For 8 crystals of space group R3m, the Debye temperature, elastic constant C44 and bulk modulus were calculated with MACE-MPA-0 in MACE, and the table gathers the results.

| crystal | elastic Debye temperature (K) | C44 (GPa) | bulk modulus (GPa) |
|---|---|---|---|
| La2AgIrSb2 | 188 | 21.4 | 65.7 |
| AlGa3Sb3As | 248 | 22.8 | 50.8 |
| TiAl2Co | 278 | 35.4 | 109.8 |
| Zn7Se3S4 | 303 | 25.0 | 63.5 |
| Mg4HgSe2S3 | 236 | 12.6 | 49.6 |
| Zn3Ga2O6 | 426 | 48.7 | 150.6 |
| AlInO3 | 573 | 102.5 | 178.4 |
| LaLuBiAs | 216 | 49.1 | 60.5 |

- No other crystal in the table reaches the bulk modulus of AlInO3, 178.4 GPa, and none falls below that of Mg4HgSe2S3, 49.6 GPa.
- In most rows, elastic constant C44 and bulk modulus move together: a higher elastic constant C44 usually comes with a higher bulk modulus.
- LaLuBiAs and La2AgIrSb2 do not fit the pattern. The elastic constant C44 of LaLuBiAs, 49.1 GPa, is higher than that of La2AgIrSb2, 21.4 GPa, but its bulk modulus is lower: 60.5 GPa versus 65.7 GPa.
- A close match in elastic constant C44 does not guarantee one in bulk modulus. Zn3Ga2O6 (48.7 GPa) and LaLuBiAs (49.1 GPa) show this, with bulk moduli of 150.6 GPa and 60.5 GPa.

These results say nothing about whether each crystal can be made. Some of them have so far existed only on paper.